**Band gap, ionisation energy and electron affinity of films that contain barium, calculated values**

Calculated values of the band gap, ionisation energy and electron affinity are reported here for 18 films that contain barium. All calculations used PBE0@PBE as implemented in GPAW. The geometries were not optimised in these runs but taken from relaxations performed with PBEsol.

| crystal | crystal structure | film | band gap (eV) | ionisation energy (eV) | electron affinity (eV) |
|---|---|---|---|---|---|
| Ba2HF3(11-20) | R3m | 6.6 Å | 4.6 | 5.04 | 0.416 |
| BaCaF4(11-20) | R-3m | 8.3 Å | 8.2 | 8.66 | 0.456 |
| BaHCl(100) | – | 9 Å, Ba at the surface | 5.4 | 5.97 | 0.613 |
| BaSrO2(110) | P4/mmm | 10.7 Å | 3.9 | 4.62 | 0.684 |
| BaCSNCl(010) | P2_1/m | 6.9 Å | 5.7 | 6.48 | 0.784 |
| BaCl2(010) | Pnma | 9.3 Å | 7.1 | 8.05 | 0.991 |
| BaCaH2Cl2(100) | – | 9 Å, Ca at the surface | 5.9 | 7.07 | 1.164 |
| BaLiTeF(100) | P4/nmm | 8.9 Å | 3.4 | 4.78 | 1.401 |
| Ba3GaN3(0001) | P6_3/m | 5.7 Å | 2.4 | 3.75 | 1.401 |
| BaS(110) | rock salt | 6.8 Å | 2.9 | 4.50 | 1.606 |
| BaTe(110) | – | 10 Å, Ba at the surface | 3.0 | 4.90 | 1.920 |
| BaSrTe2(110) | – | 10 Å, Sr at the surface | 3.1 | 5.22 | 2.101 |
| BaAg2S2(11-20) | P-3m1 | 6.5 Å | 2.9 | 5.02 | 2.116 |
| Ba2AgSb(110) | Heusler | 11.6 Å | 1.0 | 3.18 | 2.168 |
| Ba2PbO4(001) | I4/mmm | 19.9 Å | 3.1 | 5.47 | 2.331 |
| BaSeS3(001) | P2_1/m | 6.8 Å | 3.0 | 5.96 | 2.993 |
| BaHfTe3(100) | Pnma | 12.0 Å | 2.0 | 5.76 | 3.734 |
| BaCdTe2(110) | – | 10 Å, Cd at the surface | 1.6 | 6.58 | 5.010 |

A larger band gap is, for the most part, accompanied by a smaller electron affinity. The tendency does not hold for Ba2PbO4(001) compared with Ba3GaN3(0001). Although the band gap of Ba2PbO4(001) is larger, 3.1 eV as opposed to 2.4 eV, its electron affinity of 2.331 eV is larger than the 1.401 eV of Ba3GaN3(0001). The largest electron affinity in the table belongs to BaCdTe2(110) (5.010 eV). The smallest belongs to Ba2HF3(11-20) (0.416 eV).